For 11 films with (11-20) faces, the mean nearest-neighbour distance and surface energy were calculated with CHGNet 0.3.0 using the chgnet package. The results are collected in the following table.

```
crystal           crystal structure   film  mean nearest-neighbour distance (Å)  surface energy (J/m²)
AlSb(11-20)                wurtzite  6.6 Å                                 2.63                  0.300
SrZn2As2(11-20)               P-3m1  6.4 Å                                 2.62                  0.309
Ga3Sb2As(11-20)                P3m1  4.2 Å                                 2.51                  0.262
Al3SbAs2(11-20)                P3m1  6.2 Å                                 2.47                  0.391
CoAg(11-20)                 WC type  5.4 Å                                 2.47                  0.691
AlInP2(11-20)                   R3m  4.0 Å                                 2.38                  0.389
BaCaF4(11-20)                  R-3m  8.4 Å                                 2.37                  0.343
PbSb2O6(11-20)                P-31m  8.1 Å                                 2.02                  0.760
HfAl2PbO6(11-20)              P-3m1  7.0 Å                                 1.91                  0.355
LiTaO3(11-20)                   R3c  5.1 Å                                 1.88                  0.817
AlN(11-20)                 wurtzite  9.4 Å                                 1.86                  1.668
```

A higher surface energy mostly goes together with a smaller mean nearest-neighbour distance in this table. The tendency does not hold for CoAg(11-20) and HfAl2PbO6(11-20): with 0.691 J/m² the surface energy of CoAg(11-20) is higher than the 0.355 J/m² of HfAl2PbO6(11-20), while the mean nearest-neighbour distance of CoAg(11-20), 2.47 Å, is larger than that of HfAl2PbO6(11-20), 1.91 Å. Of the crystals in the table, AlN(11-20) has the highest surface energy at 1.668 J/m², and Ga3Sb2As(11-20) the lowest at 0.262 J/m².